The table below listed the volume per atom, effective electron mass and minimum direct gap of 9 crystals that contain potassium, all calculated with PBEsol in VASP 6.6.1.

| crystal | volume per atom (Å³) | electron mass (mₑ) | minimum direct gap (eV) |
|---|---|---|---|
| K4CdBi2 (R-3m) | 45.741 | 0.2 | 0.45 |
| K2BiSbS4 (C2/m) | 26.004 | 0.2 | 1.45 |
| KSrHfBiO6 (F-43m) | 14.056 | 0.4 | 1.59 |
| K3TaNb2O9 (P4mm) | 12.750 | 0.4 | 2.33 |
| K2GeSnCl6 (Pm) | 29.385 | 1.3 | 2.84 |
| KNO3 (R3m) | 15.345 | 2.6 | 2.97 |
| K3SbO3 (I-43m) | 21.206 | 1.9 | 3.07 |
| K2PbF4 (I4/mmm) | 21.892 | 1.0 | 3.46 |
| KNaMgF4 (I4mm) | 13.707 | 0.6 | 6.28 |

The table showed a tendency for the minimum direct gap to be larger in crystals whose effective electron mass was larger. This did not hold for KNO3 and KNaMgF4. Although the effective electron mass was larger for KNO3 (2.6 mₑ) than for KNaMgF4 (0.6 mₑ), the minimum direct gap of KNO3 (2.97 eV) was smaller than that of KNaMgF4 (6.28 eV). For the 3 entries that contain bismuth, the mean effective electron mass came to 0.3 mₑ, whereas the other entries gave 1.3 mₑ.